This table brings together 7 crystals of three elements and their density, formation energy and volume per atom. The numbers come from PBE calculations run in VASP. The mean atomic mass is fixed by the formula, so it is not a calculated result like the rest.

| crystal | density (g/cm³) | formation energy (eV/atom) | volume per atom (Å³) | mean atomic mass (u) |
|---|---|---|---|---|
| Hf5NbN6 (P-3m1) | 12.8 | -1.63 | 11.516 | 89.1 |
| CoNiSi (Pmn2_1) | 7.5 | -0.50 | 10.810 | 48.6 |
| Zr2TiN3 (P2/m) | 6.6 | -1.70 | 11.381 | 45.4 |
| ZnSn5O6 (Cm) | 5.5 | -1.25 | 18.925 | 62.9 |
| Zn2CdSe3 (Cc) | 5.2 | -0.67 | 25.505 | 80.0 |
| GaAlAs2 (Cm) | 4.3 | -0.42 | 23.648 | 61.6 |
| Sr3MgSi8 (R32) | 3.1 | -0.23 | 22.583 | 42.7 |

As a rule of thumb, the volume per atom tends to be smaller where the density is higher. There are exceptions. Not all crystals follow this pattern. The density is higher for Zn2CdSe3 (5.2 g/cm³) than for Sr3MgSi8 (3.1 g/cm³), whereas the volume per atom of Zn2CdSe3 (25.505 Å³) is larger than that of Sr3MgSi8 (22.583 Å³). Although the atoms of Zn2CdSe3 take up more room than those of Sr3MgSi8, Zn2CdSe3 is the denser of the two. This is because its mean atomic mass is higher: 80.0 u compared with 42.7 u. Density is mean atomic mass over volume per atom, so the mass wins out here. No crystal here goes above the volume per atom of Zn2CdSe3, which is 25.505 Å³, or below that of CoNiSi, which is 10.810 Å³.